### Crystals with the zinc-blende structure: maximum zone-centre phonon frequency without LO shift, entropy at 298 K and Grüneisen parameter

We tabulate the maximum zone-centre phonon frequency without LO shift, entropy at 298 K and Grüneisen parameter for 8 crystals with the zinc-blende structure. Every entry was calculated. The method is PBEsol, and the program is Quantum ESPRESSO.

| crystal | max. phonon at Γ, no LO shift (cm⁻¹) | entropy at 298 K (J/(K·mol of atoms)) | Grüneisen parameter at 300 K |
|---|---|---|---|
| MgO | 493.8 | 15.16 | 0.75 |
| GaN | 536.4 | 16.40 | 0.84 |
| MgS | 332.6 | 25.84 | 0.49 |
| AlAs | 349.7 | 27.62 | 0.54 |
| SiSn | 343.5 | 31.30 | 0.59 |
| MgSe | 270.3 | 33.16 | 0.45 |
| MgTe | 239.7 | 38.81 | 0.36 |
| HgTe | 109.4 | 53.19 | 0.56 |

Crystals with a higher entropy at 298 K mostly have a lower maximum zone-centre phonon frequency without LO shift. This is a tendency, not a strict rule. GaN and MgO go against this tendency. GaN has the higher entropy at 298 K, 16.40 J/(K·mol of atoms) against 15.16 J/(K·mol of atoms). Yet its maximum zone-centre phonon frequency without LO shift is higher, 536.4 cm⁻¹ against 493.8 cm⁻¹.